## Density of states near the Fermi level and Fermi velocity of crystals of space group R-3m that contain carbon

We look at the density of states near the Fermi level and Fermi velocity of 6 crystals of space group R-3m that contain carbon. The numbers are calculated, not measured. The method is PBEsol, and the program is FLEUR. Structure relaxation was done separately, with r2SCAN. Mean atomic mass needs no calculation of the crystal. The formula fixes it.

```
crystal  mean atomic mass (u)  DOS within 0.2 eV of the Fermi level (states/eV per atom)  mean Fermi velocity (×10⁵ m/s)
ZrTaC2                   74.0                                                        0.3                           7.149
Ru2BC                    56.2                                                        0.5                           4.441
TiCrC2                   31.0                                                        0.5                           2.769
ZrNbC2                   52.0                                                        0.3                           6.194
ZrVC2                    41.5                                                        0.5                           3.979
Hf2AlC                   99.0                                                        0.3                           5.423
```

The highest Fermi velocity in the table is that of ZrTaC2. The lowest is that of TiCrC2. Crystals with a higher Fermi velocity mostly have a lower density of states near the Fermi level. This is a tendency, not a strict rule.